### Table of density and mean nearest-neighbour distance for crystals that contain iridium

VASP 6.6.1 was used with r2SCAN to calculate the density and mean nearest-neighbour distance of 11 crystals that contain iridium. The table gives the results. The column of mean atomic mass is not output of the calculations. It is taken from the formula.

| crystal | mean atomic mass (u) | density (g/cm³) | mean nearest-neighbour distance (Å) |
|---|---|---|---|
| Co3IrSi3Ge (R3) | 65.74 | 9.37 | 2.3413 |
| Sc3Ir2RuP3 (Amm2) | 79.26 | 8.73 | 2.5229 |
| AlIr3 (Cu3Au type) | 150.91 | 17.74 | 2.7135 |
| Ni3IrSi3Ge (R3) | 65.65 | 9.02 | 2.3921 |
| Ag3Ir3W4Mo2 (Pm) | 152.29 | 16.37 | 2.7204 |
| PtIrSi2 (Pm) | 110.87 | 12.55 | 2.4052 |
| Ir5Ru (C2/m) | 177.03 | 20.75 | 2.7037 |
| Ir3RuO8 (C2/m) | 67.14 | 10.44 | 1.9603 |
| NbIr6W (P-6m2) | 178.76 | 20.21 | 2.7254 |
| Nb2PtIrW4 (Pm) | 163.56 | 16.82 | 2.5806 |
| V3Ir (Pm-3n) | 86.26 | 10.62 | 2.4509 |

In most pairs of crystals, the one with the larger mean nearest-neighbour distance also has the higher mean atomic mass. Sc3Ir2RuP3 is an exception. Its mean nearest-neighbour distance is larger than that of PtIrSi2, 2.5229 Å against 2.4052 Å. Yet its mean atomic mass is lower, 79.26 u against 110.87 u. The tendency fails for AlIr3 and Nb2PtIrW4 too. With 2.7135 Å against 2.5806 Å, AlIr3 has the larger mean nearest-neighbour distance. Its mean atomic mass, 150.91 u, is lower than the 163.56 u found for Nb2PtIrW4. The mean nearest-neighbour distance ranges from 1.9603 Å for Ir3RuO8 to 2.7254 Å for NbIr6W. Not every crystal here is known to be makeable. Some exist only on paper. Calculations like these cannot settle that.